A look at elastic constant C12, volume per atom, elastic constant C13 and elastic constant C11 in crystals of four elements

Using SevenNet and SevenNet-l3i5, we calculated the elastic constant C12, volume per atom, elastic constant C13 and elastic constant C11 for 11 crystals of four elements, and the table shows the results.

```
crystal	structure	C12 (GPa)	volume per atom (Å³)	C13 (GPa)	C11 (GPa)
TiAlCo8Mo2	P3m1	172	12.11	157.5	347.2
Li3VTe3S	R3m	10	29.85	9.3	13.4
ZnCdSn2O4	P4/mmm	105	14.36	105.8	170.8
Sc2GaInSe6	R3	41	25.15	20.8	76.8
Cu2HgSnSe4	I-4	47	25.51	46.6	66.7
TiSiSn2O8	I-4m2	98	11.70	116.6	282.7
Al2CdGeO6	R3	156	10.02	96.3	346.4
Mg3AlGaO6	R3m	151	11.15	89.1	217.1
Mg3Zn4CdO8	R-3m	126	10.48	106.5	250.6
CsZr2BiO6	P4/mmm	94	15.02	81.7	244.3
DyBi2O4F	P4/mmm	87	16.02	25.2	174.1
```

A larger volume per atom mostly comes with a lower elastic constant C12. Not every crystal fits. TiAlCo8Mo2 has a volume per atom of 12.11 Å³ and Mg3Zn4CdO8 one of 10.48 Å³, so the volume per atom of TiAlCo8Mo2 is larger. Yet the elastic constant C12 of TiAlCo8Mo2 is higher: 172 GPa against 126 GPa. On average, the volume per atom is 12.68 Å³ for the 7 crystals that contain oxygen and 23.16 Å³ for the others. Li3VTe3S has the largest volume per atom in the table, at 29.85 Å³, and Al2CdGeO6 the smallest, at 10.02 Å³.